In a series of CP2K calculations with PBE, the bulk modulus and elastic constant C11 were determined for 7 crystals that contain mercury, and the table summarizes the outcome.

| crystal | structure | bulk modulus (GPa) | C11 (GPa) |
|---|---|---|---|
| Ti3Hg | Cu3Au type | 115.64 | 162.6 |
| HfCu2HgS4 | I-42m | 65.94 | 80.7 |
| CsHgF3 | cubic perovskite | 47.93 | 79.3 |
| Hg4TeSeS2 | P3m1 | 41.90 | 59.0 |
| CsHgCl3 | cubic perovskite | 28.05 | 45.7 |
| ZnHgSiTe4 | I-4 | 25.59 | 41.2 |
| Li6HgCl8 | Fm-3m | 26.32 | 39.4 |

The bulk modulus of Ti3Hg, 115.64 GPa, is the highest in the set, whereas that of ZnHgSiTe4, 25.59 GPa, is the lowest. On the whole, the elastic constant C11 is higher where the bulk modulus is higher, even if not every pair of crystals follows this pattern. An exception to the trend appears when Li6HgCl8 is compared with ZnHgSiTe4. The bulk modulus of Li6HgCl8, 26.32 GPa, is higher than that of ZnHgSiTe4, 25.59 GPa, and still its elastic constant C11 is lower, 39.4 GPa against 41.2 GPa.